The table below lists the net spin moment per atom and density of states near the Fermi level of 13 crystals that contain tin. All values were calculated with WC in FLEUR. Be aware that the structures were not relaxed with the same method. The relaxation was done earlier with PBEsol.

| crystal | net moment per atom (μB) | DOS within 0.2 eV of the Fermi level (states/eV per atom) |
|---|---|---|
| NiRh2Sn (Heusler) | 0.2 | 1.3 |
| CoCu2Sn (P4mm) | 0.2 | 0.6 |
| GdPtSn2 (P4/mmm) | 1.7 | 0.6 |
| CuSnF6 (R-3) | 0.0 | 0.9 |
| Mn3Co3Sn2 (P-4m2) | 1.5 | 1.1 |
| VNi2Sn (Heusler) | 0.2 | 1.2 |
| Sr2RuSnO6 (I4/m) | 0.2 | 0.5 |
| MnHg2Sn2 (Fmmm) | 0.2 | 0.4 |
| VMn2Sn (Heusler) | 0.2 | 0.6 |
| MnCoSn2 (Heusler) | 0.7 | 1.5 |
| VFe2Sn (Heusler) | 0.2 | 1.1 |
| ZrCo2Sn (Heusler) | 0.5 | 0.3 |
| Co3Cu3Sn2 (Amm2) | 0.2 | 0.9 |

Within this table, the density of states near the Fermi level and the net spin moment per atom look unrelated.